Density, density of states near the Fermi level and mean nearest-neighbour distance of crystals of three elements

For this report, 11 crystals of three elements were studied. Their density, density of states near the Fermi level and mean nearest-neighbour distance, as calculated with PBEsol in GPAW, are shown in the table. The mean atomic mass is included for comparison. It is found from the formula rather than from the calculations.

```
crystal	density (g/cm³)	mean atomic mass (u)	DOS within 0.2 eV of the Fermi level (states/eV per atom)	mean nearest-neighbour distance (Å)
Ta2SiGe3 (C2)	10.807	101	0.38	2.6037
TiPbSe3 (P4mm)	6.162	98	0.13	2.5152
Si3Sn2C3 (Cm)	4.903	45	0.17	1.8982
ZnAlCd (P4mm)	6.269	68	0.28	2.6764
CdGeP2 (R3m)	4.506	62	0.26	2.3659
WSiGe (C2/m)	11.114	95	0.17	2.6122
Fe2CoNi (Heusler)	8.567	57	1.45	2.4349
CrMo2N3 (P-6m2)	8.551	48	0.62	2.0995
W3Si4Ge2 (Fmm2)	10.726	90	0.12	2.6067
Sc3PbC (Pm-3m)	6.435	71	0.50	2.4385
Co2NiSi6 (P-3m1)	5.018	38	0.23	2.2908
```

There is a general tendency for the mean atomic mass and the mean nearest-neighbour distance to rise together, so a higher mean atomic mass usually comes with a larger mean nearest-neighbour distance. TiPbSe3 departs from this tendency: its mean atomic mass is higher than that of ZnAlCd (98 u against 68 u), yet its mean nearest-neighbour distance is smaller (2.5152 Å against 2.6764 Å). Looking at the mean nearest-neighbour distance, the two ends of the range are ZnAlCd with 2.6764 Å and Si3Sn2C3 with 1.8982 Å.